Screening of crystals that contain chromium by net spin moment per atom and volume per atom

Using the unnamed code with PBE, we computed the net spin moment per atom and volume per atom for a set of 12 crystals that contain chromium, listed in the table that follows. The mean atomic mass listed for each crystal is fixed by its formula and is not an outcome of the calculations.

```json
[
  {"crystal": "Li2CrO3", "structure": "Cc", "mean atomic mass (u)": 19, "net moment per atom (μB)": 0.3, "volume per atom (Å³)": 8.37},
  {"crystal": "Cr2AlO4", "structure": "I4_1/amd", "mean atomic mass (u)": 28, "net moment per atom (μB)": 0.0, "volume per atom (Å³)": 10.21},
  {"crystal": "CrFeO3", "structure": "R-3", "mean atomic mass (u)": 31, "net moment per atom (μB)": 0.4, "volume per atom (Å³)": 10.01},
  {"crystal": "Cr4O5", "structure": "Cmcm", "mean atomic mass (u)": 32, "net moment per atom (μB)": 1.5, "volume per atom (Å³)": 10.00},
  {"crystal": "Cr2NiO3", "structure": "P-3m1", "mean atomic mass (u)": 35, "net moment per atom (μB)": 0.0, "volume per atom (Å³)": 9.89},
  {"crystal": "KLaCr2O6", "structure": "P4/mmm", "mean atomic mass (u)": 38, "net moment per atom (μB)": 0.4, "volume per atom (Å³)": 11.40},
  {"crystal": "ZrTiCrN3", "structure": "I4mm", "mean atomic mass (u)": 39, "net moment per atom (μB)": 0.4, "volume per atom (Å³)": 10.43},
  {"crystal": "Cr2S3", "structure": "R-3", "mean atomic mass (u)": 40, "net moment per atom (μB)": 0.0, "volume per atom (Å³)": 16.85},
  {"crystal": "Cr2Cl5", "structure": "C2/c", "mean atomic mass (u)": 40, "net moment per atom (μB)": 1.0, "volume per atom (Å³)": 23.07},
  {"crystal": "ZrNb2Cr2N5", "structure": "Imm2", "mean atomic mass (u)": 45, "net moment per atom (μB)": 0.5, "volume per atom (Å³)": 10.37},
  {"crystal": "VCrSe4", "structure": "Imma", "mean atomic mass (u)": 70, "net moment per atom (μB)": 0.5, "volume per atom (Å³)": 21.03},
  {"crystal": "LaCrSb3", "structure": "Pbcm", "mean atomic mass (u)": 111, "net moment per atom (μB)": 0.5, "volume per atom (Å³)": 25.94}
]
```

There is a general tendency for a larger volume per atom to come with a higher mean atomic mass, with some exceptions. Not every crystal fits, though. Cr2NiO3 has a mean atomic mass of 35 u against 28 u for Cr2AlO4, but its volume per atom, at 9.89 Å³, is smaller than the 10.21 Å³ of Cr2AlO4. The same happens with ZrNb2Cr2N5 and KLaCr2O6. Although ZrNb2Cr2N5 has the higher mean atomic mass of the two (45 u versus 38 u), its volume per atom is smaller, with 10.37 Å³ for ZrNb2Cr2N5 against 11.40 Å³ for KLaCr2O6. Among these crystals, LaCrSb3 has the largest volume per atom, at 25.94 Å³, while Li2CrO3 has the smallest volume per atom, at 8.37 Å³. Averaged over the 6 crystals that contain oxygen, the volume per atom is 9.98 Å³. For the others it is 17.95 Å³.